# Calculated lattice parameter a and density of crystals with the antifluorite structure

For this exercise we computed the lattice parameter a and density of 9 crystals with the antifluorite structure with r2SCAN, using VASP 6.6.1, and collected the results in the following table. The mean atomic mass in the table is not a result of the calculations, since it follows directly from the chemical formula.

```
crystal,mean atomic mass (u),a (Å),density (g/cm³)
In2Au,142.2,6.5856,9.9
Al2Pt,83.0,5.9003,8.1
Tl2I,178.6,8.1769,6.5
In2Sb,117.1,7.3809,5.8
Si2Sb,59.3,6.5786,4.2
Si2Ge,42.9,6.1013,3.8
Mg2Ge,40.4,6.3542,3.1
Mg2C,20.2,5.4134,2.5
Mg2Si,25.6,6.3277,2.0
```

On the whole, the lattice parameter a rises along with the mean atomic mass: where the mean atomic mass is higher, the lattice parameter a is usually larger too. You can see an exception in Al2Pt and Mg2Ge: Al2Pt has the higher mean atomic mass of the two, 83.0 u compared with 40.4 u, and still its lattice parameter a (5.9003 Å) is smaller than that of Mg2Ge (6.3542 Å). If we split the table into the 3 crystals that contain magnesium and the remaining ones, the mean lattice parameter a is 6.0318 Å for the first group and 6.7873 Å for the second.